The table lists mean nearest-neighbour distance and minimum direct gap for 10 crystals of space group Pm, calculated with PBEsol in Quantum ESPRESSO. The mean atomic mass depends only on the formula of a crystal and is therefore not part of the calculated results.

```
crystal    mean nearest-neighbour distance (Å)  minimum direct gap (eV)  mean atomic mass (u)
HfGe2N4                                  1.868                     1.69                  54.3
Al3GaSb4                                 2.654                     0.52                  79.7
Al2GaInS6                                2.258                     1.41                  43.1
CdGeH2O4                                 1.401                     1.51                  31.4
Na2TeH2O                                 1.662                     1.45                  31.9
Sc3BN4                                   1.832                     0.94                  25.2
Al4As3P                                  2.415                     1.59                  45.5
Sc2GaBN4                                 1.790                     1.81                  28.3
Mg4Te2SeS                                2.567                     1.55                  57.9
Na2TaNbO6                                2.036                     2.40                  41.6
```

In mean nearest-neighbour distance, the table spans from CdGeH2O4, at 1.401 Å, up to Al3GaSb4, at 2.654 Å. As a rule, though not without exceptions, the mean nearest-neighbour distance is larger for crystals whose mean atomic mass is higher. The comparison of HfGe2N4 with Al2GaInS6 runs against the tendency: the mean atomic mass of HfGe2N4 is higher (54.3 u against 43.1 u), whereas its mean nearest-neighbour distance is smaller (1.868 Å against 2.258 Å).

The calculations describe the crystals as given, but they cannot show whether each one can be made, and some have so far existed only on paper.